## Computed values for crystals of space group P-3m1 that contain platinum: density and volume per atom

The table summarizes AM05 results from Quantum ESPRESSO for the density and volume per atom of 6 crystals of space group P-3m1 that contain platinum. Note on the columns: the mean atomic mass is derived from the formula, not from the calculations.

| crystal | mean atomic mass (u) | density (g/cm³) | volume per atom (Å³) |
|---|---|---|---|
| Rb2PtSi2 | 84.4 | 3.4 | 40.94 |
| FeNi2Pt | 92.1 | 12.7 | 12.01 |
| Al3Pt2 | 94.2 | 9.9 | 15.83 |
| Rb2PtGe2 | 102.3 | 4.0 | 42.22 |
| Rb2PtC2 | 78.0 | 4.9 | 26.36 |
| Al2CuPt | 78.1 | 8.2 | 15.79 |

- There is a general trend for the volume per atom to be smaller where the density is higher.
- Still, there are departures from the trend, such as Al3Pt2 and Al2CuPt. Here Al3Pt2 has the higher density, at 9.9 g/cm³ against 8.2 g/cm³, while its volume per atom is larger, at 15.83 Å³ against 15.79 Å³.
- Density is mean atomic mass divided by volume per atom, so Al3Pt2 can be denser than Al2CuPt despite its larger volume per atom. The atoms of Al3Pt2 are simply heavier on average, at 94.2 u compared with 78.1 u.
- The 3 crystals that contain rubidium have a mean volume per atom of 36.51 Å³, compared with 14.54 Å³ for the rest.
- When a single element is replaced by the next heavier member of its group, the volume per atom increases each time (Rb2PtC2 26.36 Å³, Rb2PtSi2 40.94 Å³, Rb2PtGe2 42.22 Å³).